### Calculated density, mean nearest-neighbour distance and lattice parameter c of crystals of space group I-42d that contain arsenic

For 15 crystals of space group I-42d that contain arsenic, the density, mean nearest-neighbour distance and lattice parameter c given here were obtained from PET-OMat-S calculations carried out with UPET 0.3.1.

<table>
<tr><th>crystal</th><th>density (g/cm³)</th><th>mean nearest-neighbour distance (Å)</th><th>c (Å)</th></tr>
<tr><td>In2SbAs</td><td>5.373</td><td>2.738</td><td>12.791</td></tr>
<tr><td>In2AsN</td><td>6.073</td><td>2.331</td><td>10.904</td></tr>
<tr><td>BeGeAs2</td><td>4.729</td><td>2.317</td><td>10.983</td></tr>
<tr><td>AlInAs2</td><td>4.601</td><td>2.533</td><td>11.870</td></tr>
<tr><td>GaAlAs2</td><td>4.323</td><td>2.484</td><td>11.497</td></tr>
<tr><td>Ga2AsP</td><td>4.575</td><td>2.415</td><td>11.240</td></tr>
<tr><td>BeSiAs2</td><td>4.006</td><td>2.297</td><td>10.750</td></tr>
<tr><td>MgSnAs2</td><td>4.247</td><td>2.648</td><td>12.092</td></tr>
<tr><td>CdGeAs2</td><td>5.262</td><td>2.536</td><td>11.462</td></tr>
<tr><td>MgGeAs2</td><td>4.003</td><td>2.516</td><td>11.299</td></tr>
<tr><td>MgSiAs2</td><td>3.482</td><td>2.449</td><td>10.886</td></tr>
<tr><td>CdSiAs2</td><td>4.857</td><td>2.466</td><td>11.099</td></tr>
<tr><td>In2AsP</td><td>4.976</td><td>2.610</td><td>12.136</td></tr>
<tr><td>ZnSiAs2</td><td>4.540</td><td>2.415</td><td>11.073</td></tr>
<tr><td>CdSnAs2</td><td>5.342</td><td>2.672</td><td>12.182</td></tr>
</table>

Of all the crystals in the table, In2SbAs shows the largest lattice parameter c (12.791 Å) and BeSiAs2 the smallest (10.750 Å). In general, a larger mean nearest-neighbour distance goes along with a larger lattice parameter c in this set. The tendency does not hold for every pair. MgSiAs2 has the larger mean nearest-neighbour distance (2.449 Å against 2.317 Å for BeGeAs2), yet its lattice parameter c of 10.886 Å is smaller than that of BeGeAs2, at 10.983 Å.